I ran LAK calculations in VASP 6.6.1 for 10 crystals of space group P4/mmm that contain oxygen, and the table gives the resulting density of states near the Fermi level and maximum atomic spin moment. All structures had been relaxed with PBE first, and the calculations here were done on those. Unlike the other columns, the mean atomic mass came from the formula alone.

```
crystal    DOS within 0.2 eV of the Fermi level (states/eV per atom)  max. spin moment of an atom (μB)  mean atomic mass (u)
AlFeBi2O6                                                      0.078                             4.069                 59.68
Ca2NbFeO6                                                      0.085                             4.131                 32.49
Ba2TaFeO6                                                      0.091                             4.105                 60.74
BaCaFe2O6                                                      0.109                             3.551                 38.51
Sr2NbVO6                                                       0.119                             1.718                 41.51
BaFeCO2                                                        0.151                             3.261                 47.44
Ba2TiTaO6                                                      0.220                             0.530                 59.95
BaSrRu2O6                                                      0.253                             1.441                 52.31
NaNb2FeO6                                                      0.351                             3.299                 36.06
LaTiTeO2                                                       0.352                             0.544                 69.28
```

The maximum atomic spin moment ranged from 0.530 μB for Ba2TiTaO6 up to 4.131 μB for Ca2NbFeO6. Crystals with a higher density of states near the Fermi level mostly had a smaller maximum atomic spin moment. This did not hold for NaNb2FeO6 compared with Sr2NbVO6. With a higher density of states near the Fermi level of 0.351 states/eV per atom against 0.119 states/eV per atom, NaNb2FeO6 still had a larger maximum atomic spin moment, 3.299 μB against 1.718 μB. I split the table into the 6 crystals that contain iron and the remainder. The mean maximum atomic spin moment was 3.736 μB for the first group and 1.058 μB for the second.